**Results on mean nearest-neighbour distance and density of states near the Fermi level for films that contain germanium**

Listed below are the mean nearest-neighbour distance and density of states near the Fermi level of 19 films that contain germanium. All values are calculated, with PBEsol as the method and VASP as the program.

| crystal | crystal structure | film | mean nearest-neighbour distance (Å) | DOS within 0.2 eV of the Fermi level (states/eV per atom) |
|---|---|---|---|---|
| GeSn2(110) | – | 12 Å, Ge at the surface | 2.866 | 0.677 |
| Cu3Ge(100) | Pmmn | 10.4 Å | 2.563 | 0.350 |
| Ni2Pt2Si3Ge(010) | – | 11 Å, Ge at the surface | 2.357 | 0.389 |
| NiPdGe(100) | P4/nmm | 9.0 Å | 2.379 | 0.331 |
| NiRuSiGe(100) | P2_1 | 9.3 Å | 2.351 | 0.601 |
| Co3Ge2(11-20) | P-6m2 | 5.8 Å | 2.348 | 1.112 |
| Al2Pt3Ge(001) | – | 7 Å, Ge at the surface | 2.533 | 0.380 |
| W2Ge3O10(001) | – | 7 Å, W at the surface | 1.888 | 0.285 |
| Mg4Ge3Sn2(111) | – | 11 Å, Sn at the surface | 2.787 | 0.195 |
| Zr2ZnNiGe2(010) | Immm | 5.7 Å | 2.573 | 0.894 |
| Ir3Si4Ge2(111) | – | 10 Å, Ge at the surface | 2.438 | 0.504 |
| WMoSi2Ge2(110) | C2/m | 9.0 Å | 2.570 | 0.495 |
| ScAgGe(10-10) | – | 8 Å, Ag at the surface | 2.658 | 0.532 |
| LiHf3Ge2(101) | – | 8 Å, Li at the surface | 2.689 | 0.793 |
| Pt2Ge(10-10) | P-62m | 5.9 Å | 2.514 | 0.420 |
| Pt3Si2Ge(100) | – | 8 Å, Ge at the surface | 2.431 | 0.435 |
| Ni2SiGe(110) | Pmm2 | 9.0 Å | 2.321 | 0.272 |
| Si3GeC2(100) | Imm2 | 4.8 Å | 1.942 | 0.501 |
| Pd2Ge(10-10) | P-62m | 5.8 Å | 2.480 | 0.337 |

The data do not show any evident connection between the mean nearest-neighbour distance and the density of states near the Fermi level. An almost identical mean nearest-neighbour distance, 2.379 Å for NiPdGe(100) and 2.348 Å for Co3Ge2(11-20), does not lead to a similar density of states near the Fermi level. The values are 0.331 states/eV per atom and 1.112 states/eV per atom.